Here we look at 18 crystals that contain palladium. For each one, the table gives the net spin moment per atom and degree of spin polarisation near the Fermi level, calculated with PBEsol using SIESTA 5.4.2. Before these calculations, the crystal structures had been relaxed with PBE.

```json
[
  {"crystal": "Ni2PdPt", "structure": "R-3m", "net moment per atom (μB)": 0.51, "degree of spin polarisation (%)": 75},
  {"crystal": "Co2PdPt", "structure": "Pmmm", "net moment per atom (μB)": 1.14, "degree of spin polarisation (%)": 73},
  {"crystal": "CoCuAu2Pd2", "structure": "Pm", "net moment per atom (μB)": 0.38, "degree of spin polarisation (%)": 64},
  {"crystal": "Co7Pd3", "structure": "P3m1", "net moment per atom (μB)": 1.32, "degree of spin polarisation (%)": 67},
  {"crystal": "CoNiPd2", "structure": "Cmmm", "net moment per atom (μB)": 0.85, "degree of spin polarisation (%)": 78},
  {"crystal": "Co3Pd", "structure": "R-3m", "net moment per atom (μB)": 1.36, "degree of spin polarisation (%)": 71},
  {"crystal": "MnCoCu3Pd3", "structure": "Pmm2", "net moment per atom (μB)": 0.86, "degree of spin polarisation (%)": 70},
  {"crystal": "Ni3Pd2", "structure": "C2/m", "net moment per atom (μB)": 0.55, "degree of spin polarisation (%)": 81},
  {"crystal": "Fe2Ag3Pd3", "structure": "P4mm", "net moment per atom (μB)": 0.96, "degree of spin polarisation (%)": 76},
  {"crystal": "Co2Pd", "structure": "CdI2 type", "net moment per atom (μB)": 1.27, "degree of spin polarisation (%)": 62},
  {"crystal": "MnPd3", "structure": "Cu3Au type", "net moment per atom (μB)": 1.15, "degree of spin polarisation (%)": 14},
  {"crystal": "FePdRh2", "structure": "P4mm", "net moment per atom (μB)": 0.78, "degree of spin polarisation (%)": 6},
  {"crystal": "Co3Pd2Pt2", "structure": "I4/mmm", "net moment per atom (μB)": 0.91, "degree of spin polarisation (%)": 44},
  {"crystal": "CoNiPd2O4", "structure": "C2/m", "net moment per atom (μB)": 0.09, "degree of spin polarisation (%)": 24},
  {"crystal": "MnPd", "structure": "R-3m", "net moment per atom (μB)": 2.14, "degree of spin polarisation (%)": 56},
  {"crystal": "MnNiPd2O4", "structure": "C2/m", "net moment per atom (μB)": 0.55, "degree of spin polarisation (%)": 9},
  {"crystal": "CoNiPd", "structure": "P3m1", "net moment per atom (μB)": 0.94, "degree of spin polarisation (%)": 73},
  {"crystal": "MnCoPd3Pt3", "structure": "Pmm2", "net moment per atom (μB)": 0.94, "degree of spin polarisation (%)": 40}
]
```

Sorting the crystals by net spin moment per atom does not bring any order into the degree of spin polarisation near the Fermi level. In this table, the two properties are not clearly related.